For 6 crystals of three elements, the effective electron mass, minimum direct gap, effective hole mass and mean nearest-neighbour distance were calculated with r2SCAN, using the unnamed code, and the results are collected in the following table.

| crystal | structure | electron mass (mₑ) | minimum direct gap (eV) | hole mass (mₑ) | mean nearest-neighbour distance (Å) |
|---|---|---|---|---|---|
| TiSiO4 | P-3m1 | 1.287 | 3.8 | 1.176 | 1.684 |
| NaTaO2 | P6_3/mmc | 1.154 | 1.9 | 0.667 | 2.189 |
| ZnBe3Se4 | P-43m | 0.403 | 3.2 | 0.381 | 2.276 |
| La2Sn2O7 | Fd-3m | 0.356 | 3.5 | 1.035 | 2.147 |
| Sr2MgSb2 | Cmc2_1 | 0.309 | 1.5 | 0.344 | 3.053 |
| Sc3Ga5N8 | P3m1 | 0.227 | 2.5 | 0.696 | 1.975 |

The mean nearest-neighbour distance and the effective hole mass move in opposite directions in most cases, though not in every pair of crystals. La2Sn2O7 departs from this trend. Its mean nearest-neighbour distance is larger than that of Sc3Ga5N8 (2.147 Å against 1.975 Å), yet its effective hole mass is larger (1.035 mₑ against 0.696 mₑ).